## Computed effective hole mass and minimum direct gap for crystals that contain oxygen

The table lists effective hole mass and minimum direct gap for 7 crystals that contain oxygen, calculated with LDA in SIESTA 5.4.2. Structures were relaxed beforehand with HSE06. The mean atomic mass column comes from the chemical formula, not from the calculations.

```
crystal	mean atomic mass (u)	hole mass (mₑ)	minimum direct gap (eV)
SrCa4O5 (C2/m)	32.8	0.81	3.652
ScHfTaO6 (P4_2nm)	55.6	1.97	3.342
MgAlNO (Pmc2_1)	20.3	1.39	3.315
ZnGeO3 (R-3)	37.2	2.26	2.724
AlHgNO (Pmma)	64.4	1.23	2.294
SrSnO3 (Pnma)	50.9	1.90	1.901
AlCdNO (Pmc2_1)	42.3	1.02	1.554
```

The table gives no clear connection between mean atomic mass and effective hole mass.